The table below lists the minimum direct gap and ionisation energy of 11 films with (001) faces, calculated with r2SCAN in VASP. The crystal structures had been relaxed beforehand with PBE, a different method from the one used here.

| crystal | crystal structure | film | minimum direct gap (eV) | ionisation energy (eV) |
|---|---|---|---|---|
| MgTiN2(001) | Pnma | 10.7 Å | 1.5 | 4.161 |
| MgO(001) | rock salt | 17.0 Å | 4.3 | 5.484 |
| MgS(001) | rock salt | 15.7 Å | 3.7 | 5.762 |
| SnSe2(001) | Fd-3m | 8.3 Å | 0.6 | 5.910 |
| MgH2(001) | rutile | 6.0 Å | 4.7 | 5.950 |
| SiO2(001) | – | 8 Å, Si at the surface | 3.1 | 7.197 |
| SnO2(001) | rutile | 6.5 Å | 1.1 | 7.231 |
| MgGeO3(001) | C2/m | 11.9 Å | 3.2 | 7.522 |
| ZnWO4(001) | P2/c | 10.0 Å | 3.7 | 8.101 |
| GeO2(001) | – | 11 Å, O at the surface | 2.6 | 8.495 |
| GeSnO4(001) | P2/c | 5.1 Å | 3.3 | 8.966 |

The largest minimum direct gap in the table is found for MgH2(001) (4.7 eV), and the smallest minimum direct gap for SnSe2(001) (0.6 eV). When ionisation energy is compared with minimum direct gap, no clear pattern is found for these crystals. Similar ionisation energy does not mean similar minimum direct gap here: SnSe2(001) and MgH2(001) are at 5.910 eV and 5.950 eV in ionisation energy, but at 0.6 eV and 4.7 eV in minimum direct gap. The 3 crystals that contain tin have a mean minimum direct gap of 1.7 eV. For the remaining crystals it is 3.4 eV.